Calculated refractive index, birefringence, volume per atom and maximum zone-centre phonon frequency without LO shift of crystals of space group R-3

We list below the refractive index, birefringence, volume per atom and maximum zone-centre phonon frequency without LO shift of 9 crystals of space group R-3. None of these numbers is measured: all come from PBEsol calculations run in VASP 6.6.1.

```
crystal	long-wavelength refractive index	birefringence, extraordinary less ordinary index	volume per atom (Å³)	max. phonon at Γ, no LO shift (cm⁻¹)
Li8SnO6	1.82	0.024	8.75	632.6
Li8TiO6	1.95	0.028	8.19	655.9
Li8PtO6	2.00	0.047	8.40	658.8
CaGeO3	1.96	-0.075	11.61	678.3
BaTiO3	2.23	-0.151	14.06	680.2
La2MgTiO6	2.30	-0.072	11.95	719.5
MgSiO3	1.78	-0.035	8.84	776.0
Mg6WTeO12	1.93	-0.048	10.98	832.4
Al6WO12	2.07	-0.040	9.10	880.1
```

As a rule of thumb, a higher birefringence goes with a smaller volume per atom in this table, with some exceptions. Li8PtO6 and Li8TiO6 go against the tendency. Although the birefringence of Li8PtO6 is higher (0.047 versus 0.028), its volume per atom is larger than that of Li8TiO6 (8.40 Å³ versus 8.19 Å³).